## Outward shift of the neighbours and maximum shift of a host atom in point defects in crystals that contain oxygen

The values in the following table are the outward shift of the neighbours and maximum shift of a host atom of 10 point defects in crystals that contain oxygen. I obtained them from MACE-MPA-0 calculations carried out in MACE.

| crystal | crystal structure | defect | mean outward shift of neighbours (Å) | max. shift of a host atom (Å) |
|---|---|---|---|---|
| FeBiSO2 | P4mm | Fe-on-Bi antisite, cell of 30 atoms | −0.005 | 0.06 |
| Re2MoO9 | Cmmm | O vacancy (site 4 of 4), cell of 23 atoms | 0.055 | 0.11 |
| Mg2SiGeO6 | R3 | Mg vacancy (site 1 of 2), cell of 39 atoms | 0.069 | 0.24 |
| Hf2SiSnO8 | Imm2 | Hf vacancy (site 2 of 2), cell of 23 atoms | 0.095 | 0.20 |
| PtRuO4 | Cmmm | Pt vacancy, cell of 23 atoms | 0.107 | 0.16 |
| AlCuO2 | R-3m | Cu-on-Al antisite, +0.8% biaxial strain in the (0001) plane, cell of 28 atoms | 0.115 | 0.12 |
| Ba2ZrTiO6 | Fm-3m | Zr vacancy, cell of 39 atoms | 0.123 | 0.16 |
| Al2Ga2SnO8 | C2/m | Ga vacancy, cell of 38 atoms | 0.137 | 0.27 |
| ScAlIn2O6 | R3 | In vacancy (site 1 of 2), cell of 39 atoms | 0.165 | 0.30 |
| RuBi6O12 | R-3 | Bi vacancy, cell of 37 atoms | 0.267 | 0.57 |

Of the crystals listed, the Bi vacancy in RuBi6O12 has the largest outward shift of the neighbours, 0.267 Å, and the Fe-on-Bi antisite in FeBiSO2 the smallest, −0.005 Å. On the whole, the outward shift of the neighbours is larger where the maximum shift of a host atom is larger. The Mg vacancy in Mg2SiGeO6 has a larger maximum shift of a host atom than the Cu-on-Al antisite in AlCuO2 (0.24 Å against 0.12 Å), yet its outward shift of the neighbours is smaller: 0.069 Å against 0.115 Å.